# Computed density and lattice parameter a of selected crystals with the zinc-blende structure

For 9 crystals with the zinc-blende structure, density and lattice parameter a were computed at the LDA level using VASP and are summarized in the table. The mean atomic mass column is obtained from composition alone, not from the calculations. LDA typically gives volumes slightly smaller than measured, and hence densities slightly too high.

| crystal | density (g/cm³) | mean atomic mass (u) | a (Å) |
|---|---|---|---|
| LiH | 0.73 | 3.97 | 4.1702 |
| NaF | 2.29 | 20.99 | 4.9548 |
| LiF | 2.34 | 12.97 | 4.1908 |
| CaO | 2.76 | 28.04 | 5.1274 |
| TiB | 3.41 | 29.34 | 4.8547 |
| ZrCu | 5.58 | 77.39 | 5.6884 |
| CrN | 5.64 | 33.00 | 4.2672 |
| CoO | 6.33 | 37.47 | 4.2843 |
| WP | 9.33 | 107.41 | 5.3467 |

The lattice parameter a of ZrCu, 5.6884 Å, is the maximum of the set. The minimum, 4.1702 Å, belongs to LiH. In most cases the mean atomic mass is higher where the lattice parameter a is larger. NaF deviates from this trend: its lattice parameter a (4.9548 Å) exceeds that of CrN (4.2672 Å), yet its mean atomic mass (20.99 u) is lower than that of CrN (33.00 u).